# Results for point defects in crystals that contain titanium: maximum atomic spin moment and gap between filled and empty levels

Calculations with mBJ in VASP gave the maximum atomic spin moment and gap between filled and empty levels of the 11 point defects in crystals that contain titanium shown below. All structures had been relaxed with PBE before these calculations.

```
crystal    crystal structure                                             defect  max. spin moment of an atom (μB)  gap between filled and empty levels (eV)
HfTiSi2O8              I-4m2                          P-doped, cell of 36 atoms                               0.5                                      1.80
Zr3TiO8                I-42m                  Li interstitial, cell of 25 atoms                               0.9                                      0.31
TiSnPb2O6               I4mm                                            8.33% F                               0.4                                      0.92
Mg2TiSiO6                 Cm         Mg vacancy (6-fold site), cell of 29 atoms                               0.7                                      0.17
TiSiO4                  Cmmm                       Ti vacancy, cell of 23 atoms                               0.7                                      0.13
Mg2TiGeO6                 R3                   F interstitial, cell of 41 atoms                               0.2                                      0.00
TiMoBi2O8                 C2  Ti-on-Bi antisite (site 2 of 2), cell of 24 atoms                               0.7                                      0.47
SrTiO3      cubic perovskite                         Fe-doped, cell of 40 atoms                               1.6                                      0.00
PbTiO3                  P4mm                                             25% Sb                               0.3                                      0.44
Ti2VGeO8                Cmm2  Ge-on-Ti antisite (site 2 of 2), cell of 24 atoms                               0.9                                      2.06
Ba2ZrTiO6              Fm-3m                                            8.33% N                               0.6                                      1.74
```

The data give no clear trend of gap between filled and empty levels with maximum atomic spin moment.